This table covers 9 elemental crystals. Their volume per atom and elastic constant C12 were obtained from calculations with AM05 in SIESTA 5.4.2.

```
crystal,structure,volume per atom (Å³),C12 (GPa)
Sn,P6_3/mmc,35.65,27
Sc,bcc,24.01,57
Ge,diamond,23.60,47
Ge,P6_3/mmc,23.50,36
Li,fcc,20.13,11
Ta,bcc,17.66,169
Ag,bcc,17.01,113
Pt,fcc,14.92,258
Pd,fcc,14.38,194
```

Where the volume per atom is larger, the elastic constant C12 is usually lower. Sc has a larger volume per atom than Li (24.01 Å³ against 20.13 Å³), yet its elastic constant C12 is higher, at 57 GPa against 11 GPa. Pt shows the highest elastic constant C12 in the table (258 GPa), while Li shows the lowest elastic constant C12 (11 GPa).